# Worked example: density and shear modulus of crystals that contain barium

The following table contains calculated values of density and shear modulus for 6 crystals that contain barium. The calculations were carried out in SIESTA 5.4.2 with PBE+D3(BJ).

\begin{tabular}{lrrr}
\hline
crystal & structure & density (g/cm³) & shear modulus (GPa) \\
\hline
BaLiP & P-62m & 3.875 & 18.4 \\
BaLiTeF & P4/nmm & 4.997 & 25.2 \\
BaNaSrClO6 & F-43m & 5.043 & 61.5 \\
Ba2NaClO6 & Fm-3m & 5.415 & 58.7 \\
Ba2LaSbO6 & C2/m & 6.354 & 32.0 \\
Ba2InSbO6 & P4/mmm & 6.716 & 77.1 \\
\hline
\end{tabular}

In general, the density tends to be higher where the shear modulus is higher. This is a tendency, not a strict rule. An exception to this tendency is formed by BaNaSrClO6 and Ba2LaSbO6. The shear modulus of BaNaSrClO6 is higher (61.5 GPa against 32.0 GPa), yet its density (5.043 g/cm³) is lower than that of Ba2LaSbO6 (6.354 g/cm³).